Below are 9 crystals of three elements. Their formation energy, band gap and effective electron mass come from calculations with r2SCAN, run in GPAW. Unlike the other columns, the mean atomic mass was not computed. It is simply read off from the formula.

| crystal | structure | formation energy (eV/atom) | band gap (eV) | electron mass (mₑ) | mean atomic mass (u) |
|---|---|---|---|---|---|
| ZnSiCl6 | P-3 | -1.14 | 2.205 | 1.398 | 38.3 |
| Sn2TeS3 | C2 | -0.36 | 1.832 | 0.350 | 76.9 |
| SrMgBr4 | P4/mmm | -1.96 | 2.678 | 0.350 | 71.9 |
| AlGa5Sb6 | C222 | -0.25 | 0.654 | 0.039 | 92.2 |
| Al3InO6 | Pm | -2.64 | 2.381 | 0.383 | 29.2 |
| TiSiO4 | P321 | -3.02 | 4.178 | 2.430 | 23.3 |
| GeS2O6 | P2_1/c | -1.29 | 3.826 | 0.638 | 25.9 |
| Li7NbAs4 | C2/c | -0.82 | 1.649 | 0.921 | 36.8 |
| TlPbI3 | Pnma | -0.91 | 2.671 | 0.346 | 158.5 |

The mean atomic mass and the effective electron mass tend to move in opposite directions. A crystal with a higher mean atomic mass usually has a smaller effective electron mass. The tendency does not hold everywhere. Take ZnSiCl6 and Al3InO6. The mean atomic mass of ZnSiCl6 is 38.3 u and that of Al3InO6 is 29.2 u, so ZnSiCl6 has the higher mean atomic mass. Even so, the effective electron mass of ZnSiCl6 is larger than that of Al3InO6, 1.398 mₑ compared with 0.383 mₑ. For the effective electron mass, the two ends of the range are TiSiO4 and AlGa5Sb6. TiSiO4 sits at the top with 2.430 mₑ, and AlGa5Sb6 sits at the bottom with 0.039 mₑ.